# Table of density of states near the Fermi level, minimum optical phonon frequency and maximum zone-centre phonon frequency without LO shift for crystals of space group P4mm

Calculations with PBE in VASP give the density of states near the Fermi level, minimum optical phonon frequency and maximum zone-centre phonon frequency without LO shift listed below for 8 crystals of space group P4mm.

| crystal | DOS within 0.2 eV of the Fermi level (states/eV per atom) | min. optical phonon at Γ (cm⁻¹) | max. phonon at Γ, no LO shift (cm⁻¹) |
|---|---|---|---|
| TiAlCoNi | 0.80 | 165 | 367.90 |
| TiFe2Pd | 0.82 | 143 | 262.31 |
| HfAlCu2 | 0.51 | 118 | 280.59 |
| TaAlCu2 | 0.37 | 116 | 305.06 |
| AlNi2Sb | 0.42 | 104 | 310.86 |
| ZnFeNiSn | 0.78 | 103 | 208.32 |
| MnAlInCu | 0.43 | 99 | 285.04 |
| ReMoO6 | 0.18 | 63 | 915.07 |

Crystals with a higher density of states near the Fermi level tend to have a higher minimum optical phonon frequency as well. One exception concerns ZnFeNiSn and TaAlCu2. The density of states near the Fermi level is higher for ZnFeNiSn (0.78 states/eV per atom) than for TaAlCu2 (0.37 states/eV per atom), while the minimum optical phonon frequency of ZnFeNiSn, at 103 cm⁻¹, is lower than that of TaAlCu2, at 116 cm⁻¹.

The 3 crystals that contain nickel have a mean density of states near the Fermi level of 0.67 states/eV per atom, while the others have a mean of 0.46 states/eV per atom. The density of states near the Fermi level is highest for TiFe2Pd, at 0.82 states/eV per atom, and lowest for ReMoO6, at 0.18 states/eV per atom.